Calculated mean nearest-neighbour distance, elastic constant C33, shear modulus and longitudinal speed of sound for crystals of three elements

The table below lists mean nearest-neighbour distance, elastic constant C33, shear modulus and longitudinal speed of sound for 7 crystals of three elements, calculated with MACE-MPA-0 in MACE 0.3.16.

```
crystal,structure,mean nearest-neighbour distance (Å),C33 (GPa),shear modulus (GPa),longitudinal speed of sound (km/s)
IrSnO4,I4_1md,2.03,352,73.9,5.78
Al2CS,I-42d,2.06,161,56.9,8.43
La5ScO9,R3,2.27,100,29.4,4.51
Al2Ni2Cu,P3m1,2.41,262,55.3,5.86
Al4CuAg,I422,2.64,163,25.5,5.19
In3Pd8Bi,P-6m2,2.73,195,21.2,3.62
BaSrPt10,P6/mmm,2.79,312,61.8,3.98
```

Of all entries, BaSrPt10 has the largest mean nearest-neighbour distance (2.79 Å) and IrSnO4 the smallest (2.03 Å). As a tendency, the crystals whose longitudinal speed of sound is higher show a smaller mean nearest-neighbour distance. Compared with IrSnO4, Al2CS has a higher longitudinal speed of sound, 8.43 km/s against 5.78 km/s. Its mean nearest-neighbour distance, however, is larger: 2.06 Å against 2.03 Å.